# Table of films that contain silicon with band gap, electron affinity and ionisation energy

Here we collect band gap, electron affinity and ionisation energy of 7 films that contain silicon, each value calculated with LDA using GPAW 26.7.0. We take structures that were relaxed beforehand with PBE, not with the method of these calculations.

| crystal | crystal structure | film | band gap (eV) | electron affinity (eV) | ionisation energy (eV) |
|---|---|---|---|---|---|
| SiGe(010) | Amm2 | 13.9 Å, H-capped | 0.76 | 3.8 | 4.52 |
| Si2P2O(010) | Cmc2_1 | 6.4 Å | 1.04 | 4.4 | 5.43 |
| Si5PbC6(10-10) | P31m | 14.4 Å | 1.54 | 4.6 | 6.13 |
| SiGeO4(100) | Cmmm | 9.2 Å | 2.25 | 5.8 | 8.10 |
| SiC(110) | zinc blende | 4.6 Å, H-capped | 2.59 | 2.8 | 5.40 |
| Si2N2O(010) | Cmc2_1 | 5.5 Å | 2.72 | 3.7 | 6.43 |
| SiO2(001) | P4_12_12 | 7.1 Å | 3.46 | 4.9 | 8.37 |

The band gap and the ionisation energy tend to rise together here: a larger band gap usually comes with a higher ionisation energy. Compare SiC(110) with Si5PbC6(10-10): the band gap of SiC(110) is larger (2.59 eV against 1.54 eV), and still its ionisation energy is lower, at 5.40 eV against 6.13 eV.